The ionisation energy, band gap and mean nearest-neighbour distance of 7 films that contain indium fill the table below. None of these numbers is measured. VASP computes them all with HSE06.

| crystal | crystal structure | film | ionisation energy (eV) | band gap (eV) | mean nearest-neighbour distance (Å) |
|---|---|---|---|---|---|
| AlInP2(110) | I-42d | 6.0 Å | 5.955 | 1.4 | 2.378 |
| LiInSi2O6(001) | C2/c | 7.6 Å | 7.081 | 3.3 | 1.680 |
| ZnInAgTe3(010) | Cm | 8.9 Å | 5.622 | 2.0 | 2.677 |
| InAlN2(100) | Pna2_1 | 8.6 Å | 5.908 | 2.1 | 1.887 |
| Ga2In3P5(100) | I-4m2 | 4.0 Å | 5.761 | 2.2 | 2.389 |
| In2O3(0001) | R-3c | 7.3 Å | 7.230 | 3.0 | 2.058 |
| AlInAs2(11-20) | P3m1 | 4.1 Å | 5.978 | 2.6 | 2.449 |

Where the band gap is larger, the ionisation energy tends to be higher too. Compare Ga2In3P5(100) with AlInP2(110). The band gap is larger for Ga2In3P5(100), 2.2 eV against 1.4 eV, and still the ionisation energy of Ga2In3P5(100) is lower: 5.761 eV against 5.955 eV.